**Results for sheets that contain sulfur: electron affinity, band gap, ionisation energy and layer spacing**

Below are the electron affinity, band gap, ionisation energy and layer spacing of 6 sheets that contain sulfur, all calculated with rev-vdW-DF2 in Quantum ESPRESSO.

\begin{tabular}{lrrrrr}
\hline
crystal & form & electron affinity (eV) & band gap (eV) & ionisation energy (eV) & layer spacing (Å) \\
\hline
Sn2SeS3 & 2 layers & 5.5 & 0.837 & 6.37 & 5.9907 \\
Bi2S3 & 2 layers & 5.6 & 0.730 & 6.28 & 9.2913 \\
WS2 & parallel, S over S & 4.1 & 1.671 & 5.77 & 6.8191 \\
WMoS4 & 2 layers & 4.4 & 1.246 & 5.65 & 6.1803 \\
PtSeS & 3 layers & 5.0 & 0.328 & 5.36 & 5.0836 \\
PdS2 & 4 layers & 4.9 & 0.253 & 5.11 & 3.7387 \\
\hline
\end{tabular}

WS2 has the largest band gap in the table, at 1.671 eV, and PdS2 the smallest, at 0.253 eV. On the whole, the band gap rises with the layer spacing in this table. Compare Bi2S3 with WMoS4. The layer spacing of Bi2S3 is larger (9.2913 Å against 6.1803 Å), and still its band gap of 0.730 eV is smaller than that of WMoS4, which is 1.246 eV.